For 14 crystals of the Cu3Au type, the minimum optical phonon frequencies were calculated with HSE06, using the unnamed plane-wave code. The results are given in the table below. The mean atomic mass follows from the chemical formula alone and is not a result of the calculations.

```
crystal,min. optical phonon at Γ (cm⁻¹),mean atomic mass (u)
VAu3,74,160
Al3Pt,99,69
AgPt3,124,173
TiIr3,133,156
Fe3Pt,135,91
PtRu3,139,125
NbRh3,149,100
Ni3Ge,158,62
CoCu3,168,62
Fe3As,185,61
TiNi3,186,56
CoNi3,198,59
FeNi3,213,58
TiAl3,269,32
```

Among these crystals, the minimum optical phonon frequency of TiAl3 is the highest, at 269 cm⁻¹. That of VAu3 is the lowest, at 74 cm⁻¹. On the whole, a higher minimum optical phonon frequency goes together with a lower mean atomic mass in this table. An exception is found in PtRu3 and Al3Pt: although the minimum optical phonon frequency of PtRu3 is higher (139 cm⁻¹ against 99 cm⁻¹), its mean atomic mass is higher than that of Al3Pt (125 u against 69 u).